The entries of the following table give the lattice parameter c, mean nearest-neighbour distance and density of 6 crystals of space group P4/nmm that contain carbon, as computed with SevenNet-0 in SevenNet. The column for the mean atomic mass requires no calculation, as its values are determined by the chemical formula alone.

```
crystal	c (Å)	mean atomic mass (u)	mean nearest-neighbour distance (Å)	density (g/cm³)
Ta2CN	9.21	97.0	2.1186	14.46
NbWC	7.65	96.3	2.1166	12.23
Zr2CN	9.32	52.1	2.3137	6.81
NbSiC	6.97	44.3	2.0021	6.01
NbAlC	7.55	44.0	2.0478	5.65
ZrCoBC	7.44	43.2	1.8520	6.64
```

Among all entries, the largest lattice parameter c is found for Zr2CN and the smallest lattice parameter c for NbSiC, with values of 9.32 Å and 6.97 Å respectively. In these crystals, a larger lattice parameter c generally goes along with a larger mean nearest-neighbour distance. A counterexample is provided by ZrCoBC, whose lattice parameter c of 7.44 Å is larger than the 6.97 Å of NbSiC, while its mean nearest-neighbour distance of 1.8520 Å is smaller than that of NbSiC, which is 2.0021 Å. The 3 crystals that contain niobium have a mean lattice parameter c of 7.39 Å, while the mean for the remaining crystals is 8.66 Å.